We compute the Fermi velocity and density of states near the Fermi level of 14 crystals of the CsCl type with LDA, using FLEUR, and collect the results in the table below. All calculations use structures that we first relax with PBEsol. The mean atomic mass column reflects the composition only and is not a result of the calculations.

| crystal | mean Fermi velocity (×10⁵ m/s) | mean atomic mass (u) | DOS within 0.2 eV of the Fermi level (states/eV per atom) |
|---|---|---|---|
| AlFe | 3.17 | 41.4 | 1.1 |
| ZrPb | 3.28 | 149.2 | 1.5 |
| MgTi | 2.12 | 36.1 | 0.9 |
| MnAu | 5.29 | 126.0 | 0.7 |
| GdCu | 4.33 | 110.4 | 0.9 |
| YZn | 2.84 | 77.1 | 1.2 |
| CoPt | 2.20 | 127.0 | 1.9 |
| SrMg | 4.59 | 56.0 | 0.9 |
| MgHg | 14.15 | 112.4 | 0.3 |
| CaPd | 6.29 | 73.2 | 0.4 |
| SrCd | 5.78 | 100.0 | 0.7 |
| AlPt | 10.29 | 111.0 | 0.3 |
| LiPb | 14.14 | 107.1 | 0.3 |
| MnFe | 2.85 | 55.4 | 1.3 |

A higher Fermi velocity mostly goes with a lower density of states near the Fermi level in this set. Compared with MgTi, ZrPb has a higher Fermi velocity (3.28 ×10⁵ m/s against 2.12 ×10⁵ m/s), yet a higher density of states near the Fermi level (1.5 states/eV per atom against 0.9 states/eV per atom), contrary to the trend. With 14.15 ×10⁵ m/s, MgHg reaches the highest Fermi velocity of the set. MgTi marks the other end with 2.12 ×10⁵ m/s.